# Crystals of space group Pmm2: volume per atom, formation energy and density

Calculations with revPBE in SIESTA 5.4.2 provided the volume per atom, formation energy and density for the 12 crystals of space group Pmm2 in the following table.

| crystal | volume per atom (Å³) | formation energy (eV/atom) | density (g/cm³) |
|---|---|---|---|
| Ta3NbS10 | 24.89 | -0.70 | 4.6 |
| Zr3Ti4VSi8 | 16.24 | -0.46 | 4.7 |
| Zr3Ti4NbSi8 | 16.42 | -0.48 | 4.9 |
| Zr3Ti4MoSi8 | 16.42 | -0.44 | 5.0 |
| Sn2SeS | 28.23 | -0.43 | 5.1 |
| Zr3HfTi4Si8 | 16.82 | -0.50 | 5.4 |
| Zr3Ti4TaSi8 | 16.40 | -0.47 | 5.5 |
| GaCuAg5Sn | 18.39 | 0.02 | 8.9 |
| NbReP2 | 15.16 | -0.58 | 9.3 |
| NbRe2WP4 | 14.90 | -0.40 | 10.8 |
| TaNbN2 | 11.07 | -1.21 | 11.3 |
| ReWP2 | 14.68 | -0.21 | 12.2 |

Across the table, volume per atom and density tend to move in opposite directions: where the volume per atom is larger, the density is mostly lower. One case against the tendency: GaCuAg5Sn, with a larger volume per atom than Zr3Ti4VSi8 (18.39 Å³ against 16.24 Å³), has a density of 8.9 g/cm³, which is higher than the 4.7 g/cm³ of Zr3Ti4VSi8. Why is GaCuAg5Sn denser than Zr3Ti4VSi8 despite more room per atom? Its atoms weigh 98.92 u on average, against 46.30 u for Zr3Ti4VSi8, and that accounts for the difference. Of all entries, Sn2SeS has the largest volume per atom (28.23 Å³) and TaNbN2 the smallest (11.07 Å³).